The table lists the longitudinal speed of sound, elastic constant C33 and elastic constant C13 of 9 crystals of three elements, calculated with SevenNet-0 in SevenNet.

| crystal | longitudinal speed of sound (km/s) | C33 (GPa) | C13 (GPa) |
|---|---|---|---|
| LiI3O8 (P-4) | 2.6 | 31.83 | 11 |
| ScTlS2 (P6_3/mmc) | 3.4 | 89.40 | 28 |
| GaIn6As7 (R3m) | 3.5 | 66.82 | 28 |
| Ge5SnPb4 (I-4m2) | 2.9 | 54.13 | 37 |
| La5YO9 (P3m1) | 4.8 | 127.73 | 79 |
| InNi2Sb (P-6m2) | 4.2 | 167.49 | 88 |
| HfRu2Si2 (I4/mmm) | 4.5 | 294.38 | 142 |
| NiCuIr2 (P-6m2) | 4.4 | 290.40 | 150 |
| ZrWN2 (P3m1) | 6.3 | 680.47 | 224 |

A higher elastic constant C33 mostly goes with a higher longitudinal speed of sound in these crystals. Counter to this, NiCuIr2 combines a higher elastic constant C33 than La5YO9 (290.40 GPa against 127.73 GPa) with a lower longitudinal speed of sound (4.4 km/s against 4.8 km/s). No crystal in the table exceeds ZrWN2 in longitudinal speed of sound (6.3 km/s), and none falls below LiI3O8 (2.6 km/s).